We ran PBEsol calculations in GPAW on 11 crystals that contain tin, and the table shows the resulting volume per atom and density of states near the Fermi level.

```
crystal                    volume per atom (Å³)  DOS within 0.2 eV of the Fermi level (states/eV per atom)
SnAs (zinc blende)                         31.7                                                        1.0
Hg3SnTeS3 (Pmm2)                           22.9                                                        0.2
CdAu3Sn (P3m1)                             20.7                                                        0.3
ScTaSnAs (Pmmn)                            20.4                                                        0.6
InCuAu2Sn2 (Immm)                          19.9                                                        0.4
MgZnAgSn (F-43m)                           19.2                                                        0.5
AgAu2Sn (Cmcm)                             18.6                                                        0.3
TaMoSnC (Pmm2)                             17.6                                                        0.5
Ti3Sn (Cmcm)                               17.3                                                        0.9
NbSnO3 (cubic perovskite)                  13.0                                                        0.4
Fe3Ni3Sn2 (P-6m2)                          12.9                                                        0.8
```

The volume per atom does not follow the density of states near the Fermi level in any recognisable pattern across this set. SnAs shows the largest volume per atom in this set, 31.7 Å³, and Fe3Ni3Sn2 the smallest, 12.9 Å³.